Maximum zone-centre phonon frequency without LO shift, effective hole mass and density for a set of crystals that contain phosphorus

We report the maximum zone-centre phonon frequency without LO shift, effective hole mass and density of 13 crystals that contain phosphorus, calculated at the PBEsol level with VASP.

```
crystal     structure  max. phonon at Γ, no LO shift (cm⁻¹)  hole mass (mₑ)  density (g/cm³)
GaBP2             R3m                                722.04           0.258              3.8
BPSe4             I-4                                603.62           0.372              4.4
Li3P           P6/mmm                                549.52           0.663              1.1
Al6AsP5         P-4m2                                472.10           0.336              2.6
Al2Ga2InP5        R3m                                459.78           0.304              3.6
RuAsP          Pmn2_1                                456.23           0.904              7.4
Al2GaIn3P6       P3m1                                445.11           0.252              4.0
AlGa2In3P6       P31m                                409.41           0.238              4.2
Al4As3P            Pm                                407.05           0.312              3.4
Ga2Sb2As3P         Pm                                368.47           0.390              5.2
Ga5SbAs2P2      I-4m2                                350.09           0.101              5.0
ScGaAsP           R3m                                332.72           0.280              3.8
Ca3P2           P-3m1                                274.63           0.424              2.4
```

Effective hole masses range from 0.101 mₑ for Ga5SbAs2P2 to 0.904 mₑ for RuAsP. Within this table, density gives little indication of effective hole mass. Among the 7 crystals that contain gallium, the mean effective hole mass is 0.260 mₑ. For all others it is 0.502 mₑ.